Table of computed minimum direct gap, formation energy and mean nearest-neighbour distance for crystals of three elements

Listed below are 20 crystals of three elements together with their minimum direct gap, formation energy and mean nearest-neighbour distance. These quantities were computed with PBEsol, and the calculations were run in CP2K. Of the quantities listed, the mean atomic mass alone is taken from the formula and not from the calculations.

<table>
<tr><th>crystal</th><th>minimum direct gap (eV)</th><th>formation energy (eV/atom)</th><th>mean nearest-neighbour distance (Å)</th><th>mean atomic mass (u)</th></tr>
<tr><td>KLi2Sb (Heusler)</td><td>1.6</td><td>−0.50</td><td>3.111</td><td>43.7</td></tr>
<tr><td>LaPO4 (I4_1/amd)</td><td>5.4</td><td>−2.98</td><td>1.713</td><td>39.0</td></tr>
<tr><td>KLiTe (P4/nmm)</td><td>2.4</td><td>−1.06</td><td>3.067</td><td>57.9</td></tr>
<tr><td>LuGaO3 (P6_3/mmc)</td><td>2.5</td><td>−2.76</td><td>1.994</td><td>58.5</td></tr>
<tr><td>ZnGeN2 (R-3m)</td><td>0.8</td><td>0.09</td><td>2.099</td><td>41.5</td></tr>
<tr><td>TaAlO4 (I-4m2)</td><td>2.7</td><td>−2.97</td><td>1.942</td><td>45.3</td></tr>
<tr><td>InPO4 (I4_1/amd)</td><td>2.7</td><td>−1.94</td><td>1.674</td><td>35.0</td></tr>
<tr><td>SrTa2O6 (P-31m)</td><td>4.5</td><td>−3.17</td><td>2.042</td><td>60.6</td></tr>
<tr><td>Y2Si2O7 (C2/m)</td><td>4.8</td><td>−3.28</td><td>1.751</td><td>31.5</td></tr>
<tr><td>TiWO5 (Pmm2)</td><td>0.6</td><td>−2.53</td><td>1.815</td><td>44.5</td></tr>
<tr><td>MgWO4 (I4_1/amd)</td><td>4.7</td><td>−2.34</td><td>1.824</td><td>45.4</td></tr>
<tr><td>LaAlO3 (I4/mcm)</td><td>3.4</td><td>−3.35</td><td>2.032</td><td>42.8</td></tr>
<tr><td>MgZn3S4 (P3m1)</td><td>2.1</td><td>−0.98</td><td>2.339</td><td>43.6</td></tr>
<tr><td>LaTaO4 (P2/c)</td><td>4.3</td><td>−3.33</td><td>1.998</td><td>64.0</td></tr>
<tr><td>Cd2As2O7 (C2/m)</td><td>1.7</td><td>−1.15</td><td>1.813</td><td>44.2</td></tr>
<tr><td>Zr3HfO8 (C2/m)</td><td>3.6</td><td>−3.51</td><td>2.084</td><td>48.3</td></tr>
<tr><td>SrZrO3 (P4mm)</td><td>3.6</td><td>−3.35</td><td>2.181</td><td>45.4</td></tr>
<tr><td>BaCaS2 (R-3m)</td><td>2.3</td><td>−2.10</td><td>2.952</td><td>60.4</td></tr>
<tr><td>LaGaO3 (R-3c)</td><td>3.5</td><td>−2.72</td><td>2.072</td><td>51.3</td></tr>
<tr><td>LaAlO3 (cubic perovskite)</td><td>3.4</td><td>−3.35</td><td>2.052</td><td>42.8</td></tr>
</table>

The minimum direct gap ranges from 0.6 eV for TiWO5 to 5.4 eV for LaPO4. As a rule, though with some deviations, the crystals whose formation energy is higher are those whose minimum direct gap is smaller. One deviation concerns MgWO4 and LaAlO3 (I4/mcm). The formation energy is higher for MgWO4, at −2.34 eV/atom against −3.35 eV/atom, but the minimum direct gap of MgWO4, 4.7 eV, is larger than that of LaAlO3 (I4/mcm), 3.4 eV. The crystals LaPO4 and TaAlO4 are almost equal in formation energy (−2.98 eV/atom and −2.97 eV/atom) but distinctly different in minimum direct gap (5.4 eV and 2.7 eV). Among the crystals in the table, 15 contain oxygen. Their mean minimum direct gap is 3.4 eV, compared with 1.8 eV for the remainder.